This table holds calculated band gaps for 6 crystals of space group P3m1 that contain sulfur. The method is PBE, and the program is Quantum ESPRESSO 7.5. The mean atomic mass is derived from the formula alone.

| crystal | band gap (eV) | mean atomic mass (u) |
|---|---|---|
| Zn3TeSeS | 0.31 | 72.46 |
| Hg6TeS5 | 0.00 | 124.29 |
| Zn8Te3SeS4 | 0.46 | 69.57 |
| Mg2Cd2HgS5 | 0.66 | 63.43 |
| GaAuS2 | 0.00 | 82.70 |
| Mg4TeSeS2 | 1.33 | 45.99 |

The 3 crystals that contain selenium have a mean band gap of 0.70 eV. The others average 0.22 eV. A higher mean atomic mass tends to go with a smaller band gap.